**Results for crystals that contain mercury: density and mean nearest-neighbour distance**

Calculated values of density and mean nearest-neighbour distance follow for 8 crystals that contain mercury. Method: MS2. Program: GPAW. Mean atomic mass is included for reference. It is derived from the formula alone.

```
crystal       structure  density (g/cm³)  mean nearest-neighbour distance (Å)  mean atomic mass (u)
Zn3Cd2HgS6           Pm              5.0                                 2.40                  67.8
Cd5HgS6              Pm              5.2                                 2.54                  79.6
HgSe        zinc blende              7.9                                 2.67                 139.8
LiHg          CsCl type              9.9                                 2.83                 103.8
AgHg          CsCl type             13.7                                 2.90                 154.2
LaHg          CsCl type              9.7                                 3.35                 169.8
SrHg          CsCl type              7.7                                 3.44                 144.1
BaHg          CsCl type              7.9                                 3.59                 169.0
```

Crystals with a larger mean nearest-neighbour distance mostly have a higher mean atomic mass as well. The trend fails for LiHg and HgSe. Of the two, LiHg has the larger mean nearest-neighbour distance, at 2.83 Å against 2.67 Å. Yet its mean atomic mass of 103.8 u is lower than the 139.8 u of HgSe.